### Films that contain tungsten: work function and density of states near the Fermi level

Below are 13 films that contain tungsten. For each one the work function and density of states near the Fermi level were calculated with PBEsol, using VASP. The atomic positions and cells had already been relaxed with PBE.

\begin{tabular}{lrrrr}
\hline
crystal & crystal structure & film & work function (eV) & DOS within 0.2 eV of the Fermi level (states/eV per atom) \\
\hline
WO2(100) & rutile & 5.0 Å & 6.3 & 0.551 \\
CoWP(010) & Pnma & 7.5 Å & 4.9 & 1.003 \\
WMo(010) & Cmmm & 6.7 Å & 4.8 & 0.926 \\
PtW(110) & P4/mmm & 11.6 Å & 4.8 & 0.900 \\
Nb3V2W(010) & – & 14 Å, W at the surface & 4.8 & 1.248 \\
Ta3V2WC6(11-20) & – & 9 Å, W at the surface & 4.6 & 0.449 \\
ReWB(110) & Fmmm & 8.1 Å & 4.5 & 0.733 \\
TaW2(10-10) & CdI2 type & 3.9 Å & 4.5 & 1.212 \\
WGe(001) & P2\_13 & 7.5 Å & 4.3 & 0.539 \\
NbW2Si6(001) & C2/m & 9.0 Å & 4.3 & 0.525 \\
WPb2(0001) & P6\_222 & 10.1 Å & 4.3 & 0.952 \\
W3Mo(0001) & R-3m & 5.5 Å & 4.2 & 0.985 \\
TiTa2W3(100) & P2/m & 11.2 Å & 3.9 & 1.172 \\
\hline
\end{tabular}

WO2(100) has the largest work function in the table, 6.3 eV. The smallest work function belongs to TiTa2W3(100), with 3.9 eV. Sort the crystals by work function. The density of states near the Fermi level then rises and falls without a clear trend.